How crystals that contain phosphorus differ in minimum direct gaps

Here are 11 crystals that contain phosphorus, with their minimum direct gaps as calculated with PBEsol using FLEUR MaX-R8.1. The structures themselves come from an earlier relaxation with r2SCAN. The column for mean atomic mass is the exception here: it is read off the formula, not computed.

| crystal | structure | minimum direct gap (eV) | mean atomic mass (u) |
|---|---|---|---|
| BP | wurtzite | 2.70 | 20.89 |
| AlIn3AsP3 | P3m1 | 0.52 | 67.41 |
| AlGaIn2AsP3 | Amm2 | 0.68 | 61.77 |
| CaCd2P2 | P-3m1 | 0.76 | 65.37 |
| Ba2TlPCl2 | P-6m2 | 0.63 | 96.82 |
| Al2InAs2P | Imm2 | 1.23 | 58.27 |
| Ga2AsP | R3m | 0.93 | 61.34 |
| B3As2P | Imm2 | 1.72 | 35.54 |
| Al2BP3 | P3m1 | 1.26 | 26.28 |
| AgPN2 | I-42d | 2.61 | 41.71 |
| BeSnP2 | I-42d | 1.04 | 47.42 |

By and large, the larger the minimum direct gap, the lower the mean atomic mass. AgPN2 and Al2BP3 go against this tendency. AgPN2 has the larger minimum direct gap (2.61 eV against 1.26 eV), yet its mean atomic mass is higher than that of Al2BP3: 41.71 u compared with 26.28 u. BP tops the list for minimum direct gap with 2.70 eV, while AlIn3AsP3 comes last with 0.52 eV. On average, the minimum direct gap comes to 1.89 eV for the 3 crystals that contain boron, and to 1.05 eV for the rest.